For 12 films that contain gold, the density of states near the Fermi level and work function were calculated with LDA using SIESTA. The values are given below. The structures used were not relaxed with the present method but had been relaxed earlier with PBEsol.

| crystal | crystal structure | film | DOS within 0.2 eV of the Fermi level (states/eV per atom) | work function (eV) |
|---|---|---|---|---|
| AgAuPd2Sn2(10-10) | P-3m1 | 4.0 Å | 0.5 | 4.55 |
| Ag3Au11Pd4(110) | – | 8 Å, Pd at the surface | 0.3 | 5.14 |
| MnAu4(110) | I4/m | 13.6 Å | 0.4 | 4.97 |
| ZnGa3Au4(001) | – | 13 Å, Zn at the surface | 0.3 | 4.00 |
| CuAu2(001) | C2/c | 9.1 Å | 0.3 | 5.51 |
| YCuAuSi2(100) | – | 8 Å, Au at the surface | 0.5 | 4.45 |
| CuAuSn2(001) | Pnnm | 6.4 Å | 0.7 | 4.58 |
| InNi2AuBi(11-20) | P3m1 | 8.7 Å | 0.5 | 4.55 |
| In2NiCu2Au(11-20) | P3m1 | 4.4 Å | 0.4 | 4.59 |
| AuGe2SbTe5(11-20) | P3m1 | 6.4 Å | 0.4 | 4.70 |
| CuAuTe(010) | Cmcm | 8.9 Å | 0.3 | 4.33 |
| AuSn2(100) | Pbca | 10.4 Å | 0.4 | 4.40 |

The largest work function in the table is found for CuAu2(001) (5.51 eV), and the smallest work function for ZnGa3Au4(001) (4.00 eV). No consistent tendency linking work function to density of states near the Fermi level can be made out from these data.